### Young's modulus and Debye temperature of crystals of space group Cmmm that contain oxygen: calculated values

We calculated the Young's modulus and Debye temperature of 14 crystals of space group Cmmm that contain oxygen with MACE-MPA-0, running MACE, and the values are set out in the table below.

| crystal | Young's modulus (GPa) | elastic Debye temperature (K) |
|---|---|---|
| TiSiGe2O8 | 343.24 | 812.73 |
| ZrSiO4 | 298.78 | 745.02 |
| SnSiO4 | 326.77 | 726.76 |
| Ru3O8 | 259.17 | 613.79 |
| SrCaZr2O6 | 215.92 | 579.85 |
| Mg5HgO6 | 192.38 | 563.26 |
| Ca3ZnO4 | 126.58 | 493.98 |
| TaVO4 | 197.75 | 479.33 |
| ErNbO4 | 200.01 | 475.32 |
| Hf3WO8 | 196.54 | 404.40 |
| TaSbO4 | 140.68 | 373.19 |
| Ba4TiRuO8 | 121.63 | 365.52 |
| TaSeO | 164.20 | 342.62 |
| ZnCdO2 | 65.82 | 276.49 |

Crystals with a higher Debye temperature tended to have a higher Young's modulus as well. An exception was found in Mg5HgO6 and ErNbO4. Although the Debye temperature was higher for Mg5HgO6 (563.26 K) than for ErNbO4 (475.32 K), the Young's modulus of Mg5HgO6 was lower: 192.38 GPa against 200.01 GPa. A further exception was Ca3ZnO4. Its Debye temperature (493.98 K) was higher than that of Hf3WO8 (404.40 K), yet its Young's modulus (126.58 GPa) was lower than the 196.54 GPa found for Hf3WO8. The mean Young's modulus was 322.93 GPa for the 3 crystals that contain silicon and 170.97 GPa for the others.